For 9 crystals that contain selenium I give here the band gap and effective hole mass. The values come from my own calculations with r2SCAN+D3(BJ), run in GPAW.

```
crystal     structure  band gap (eV)  hole mass (mₑ)
SbSeI            Pnma           1.64           0.850
AlSe            P-6m2           1.55           0.499
In2SeS           Pnma           1.08           0.293
Mo4Se7S            Cm           0.96           0.887
W2Mo2Se5S3         Cm           0.95           0.822
WMo3Se2S6        Pmm2           0.92           0.775
Mo2SeS3            Pm           0.91           0.765
HfSn4Se10       P-3m1           0.84           0.317
WMoTeSe2S          Pm           0.84           0.994
```

Between band gap and effective hole mass there is no evident link in these data. Among the crystals that contain sulfur, 6 in all, the band gap averages 0.94 eV. The remaining crystals average 1.34 eV.